Computed longitudinal speed of sound and bulk modulus across crystals of space group I-42m

Using PET-OMAD-S in UPET, the longitudinal speed of sound and bulk modulus were calculated for 11 crystals of space group I-42m, and the results are tabulated below.

```
crystal      longitudinal speed of sound (km/s)  bulk modulus (GPa)
AlInTl2Se4                                2.655                  30
Ag2HgSiTe4                                3.143                  45
In4BiP3                                   3.909                  53
In4SbP3                                   4.293                  57
In4AsP3                                   4.523                  62
Al8Bi2SbAs5                               4.591                  57
HfCu4S4                                   4.742                  85
SrCu2SiS4                                 4.747                  62
Ga4SbAsP2                                 4.902                  66
Hf4SiGe3S4                                5.097                 132
Ga4AsP3                                   5.407                  74
```

The highest longitudinal speed of sound belongs to Ga4AsP3 and the lowest longitudinal speed of sound to AlInTl2Se4. On the whole, the longitudinal speed of sound rises with the bulk modulus. Compare HfCu4S4 with Ga4SbAsP2: the bulk modulus is 85 GPa against 66 GPa, so higher for HfCu4S4, while the longitudinal speed of sound of HfCu4S4 is lower, 4.742 km/s against 4.902 km/s. Splitting the table, the 4 crystals that contain indium give a mean longitudinal speed of sound of 3.845 km/s, and the rest give 4.661 km/s. The longitudinal speed of sound drops steadily down the group: In4AsP3 4.523 km/s, In4SbP3 4.293 km/s, In4BiP3 3.909 km/s.